Computed formation energy, maximum atomic spin moment, degree of spin polarisation near the Fermi level and mean nearest-neighbour distance of crystals of two elements

This table collects formation energy, maximum atomic spin moment, degree of spin polarisation near the Fermi level and mean nearest-neighbour distance for 6 crystals of two elements, each calculated with PBE in VASP.

\begin{tabular}{lrrrrr}
\hline
crystal & structure & formation energy (eV/atom) & max. spin moment of an atom (μB) & degree of spin polarisation (\%) & mean nearest-neighbour distance (Å) \\
\hline
DyBi & NiAs type & -0.82 & 4.600 & 82.1 & 3.24 \\
FeCo3 & Pmm2 & 0.05 & 2.464 & 70.3 & 2.48 \\
CoPd & C2/m & 0.06 & 1.925 & 78.6 & 2.54 \\
Co2Cu & P4/mmm & 0.76 & 1.769 & 80.5 & 2.38 \\
Co7Cu3 & P3m1 & 0.07 & 1.661 & 59.1 & 2.46 \\
Mn3Ga & P6\_3/mmc & 0.01 & 1.334 & 47.9 & 2.48 \\
\hline
\end{tabular}

On the whole, mean nearest-neighbour distance runs against formation energy: where the formation energy is higher, the mean nearest-neighbour distance tends to be smaller. CoPd and Mn3Ga go against this: CoPd has the higher formation energy of the two (0.06 eV/atom against 0.01 eV/atom), yet its mean nearest-neighbour distance is larger, 2.54 Å against 2.48 Å. Mean nearest-neighbour distance ranges from 2.38 Å for Co2Cu up to 3.24 Å for DyBi.